# Results for crystals that contain bismuth: formation energy and Young's modulus

This entry records the formation energy and Young's modulus of 11 crystals that contain bismuth. The values came from PBE calculations run in the unnamed plane-wave code. These calculations did not show whether all of these crystals can be made. Some of them exist only on paper.

<table>
<tr><th>crystal</th><th>structure</th><th>formation energy (eV/atom)</th><th>Young's modulus (GPa)</th></tr>
<tr><td>AlBiO3</td><td>cubic perovskite</td><td>−1.98</td><td>286</td></tr>
<tr><td>OsBiP</td><td>Pmn2_1</td><td>−0.01</td><td>204</td></tr>
<tr><td>KSn2BiO6</td><td>Fm-3m</td><td>−1.33</td><td>203</td></tr>
<tr><td>Nb3Bi</td><td>Pm-3n</td><td>0.01</td><td>173</td></tr>
<tr><td>LuScPt2Bi2</td><td>R3m</td><td>−0.94</td><td>106</td></tr>
<tr><td>KHf2BiO6</td><td>C2/m</td><td>−2.52</td><td>90</td></tr>
<tr><td>Ca4BiAsO</td><td>I4mm</td><td>−1.61</td><td>81</td></tr>
<tr><td>Al6BiSb5</td><td>P-4m2</td><td>−0.13</td><td>70</td></tr>
<tr><td>Ga6BiSb5</td><td>P-4m2</td><td>−0.13</td><td>67</td></tr>
<tr><td>Al3In3Bi3As2P</td><td>Cm</td><td>−0.12</td><td>59</td></tr>
<tr><td>Li4Mg3Bi</td><td>Im-3m</td><td>−0.20</td><td>46</td></tr>
</table>

Nb3Bi came out with the highest formation energy (0.01 eV/atom), while KHf2BiO6 had the lowest formation energy (−2.52 eV/atom). No clear relation between the formation energy and the Young's modulus was seen in this table. Averaged over the 4 crystals that contain oxygen, the formation energy was −1.86 eV/atom, against −0.22 eV/atom for the rest.